Lattice parameter a, Debye temperature and net spin moment per atom of crystals with the Heusler structure

Below you'll find lattice parameter a, Debye temperature and net spin moment per atom of 8 crystals with the Heusler structure, as calculated with r2SCAN in the unnamed code.

| crystal | a (Å) | elastic Debye temperature (K) | net moment per atom (μB) |
|---|---|---|---|
| TiAl2Pt | 6.2043 | 400.33 | 0.6 |
| FeCo2Pb | 6.0754 | 315.12 | 1.5 |
| MnCo2Sb | 5.9736 | 434.75 | 1.5 |
| InFeCo2 | 5.9409 | 403.32 | 1.4 |
| Al2CoNi | 5.7202 | 627.12 | 0.3 |
| GaFeCo2 | 5.6718 | 511.30 | 1.3 |
| AlFeCo2 | 5.6589 | 593.01 | 1.3 |
| MnCo2Si | 5.5841 | 615.18 | 1.2 |

Mostly, the crystals with a larger lattice parameter a show a lower Debye temperature. Al2CoNi goes against this: its lattice parameter a is larger than that of AlFeCo2 (5.7202 Å against 5.6589 Å), yet its Debye temperature is higher, 627.12 K against 593.01 K.